Computed minimum direct gap, formation energy and mean nearest-neighbour distance for crystals that contain oxygen

We ran PBE+D3 in CP2K 2026.2 on 11 crystals that contain oxygen. What came out is the minimum direct gap, formation energy and mean nearest-neighbour distance you see in the table.

| crystal | minimum direct gap (eV) | formation energy (eV/atom) | mean nearest-neighbour distance (Å) |
|---|---|---|---|
| SiCO4 (P2_1) | 5.9 | -1.7285 | 1.4622 |
| LiAs2HO6 (R32) | 0.4 | -0.9646 | 1.6963 |
| La2Si3O9 (P6_3/m) | 4.7 | -3.0548 | 1.7431 |
| GeO2 (P6_222) | 3.0 | -1.4529 | 1.7523 |
| Al2SiO5 (C2/c) | 5.7 | -2.8862 | 1.7904 |
| Mg4SiSnO8 (F-43m) | 3.1 | -2.4569 | 1.8906 |
| LuGa3O6 (Cm) | 2.1 | -2.2653 | 1.9124 |
| Na2O (antifluorite) | 2.0 | -1.2869 | 2.3856 |
| Bi4PClO4 (C2/m) | 0.3 | -0.7859 | 2.4284 |
| SrO (P6_3/mmc) | 2.6 | -2.7250 | 2.4712 |
| Bi2SO2 (I4/mmm) | 1.5 | -0.9769 | 2.5168 |

Put the formation energy next to the minimum direct gap. Mostly, when one goes up, the other goes down. But look at SiCO4 and SrO. SiCO4 has the higher formation energy, -1.7285 eV/atom against -2.7250 eV/atom. Yet its minimum direct gap is larger: 5.9 eV against 2.6 eV. Average the minimum direct gap over the 4 crystals that contain silicon. You get 4.9 eV. Over the rest, 1.7 eV. For the minimum direct gap, the two ends are SiCO4 at 5.9 eV and Bi4PClO4 at 0.3 eV.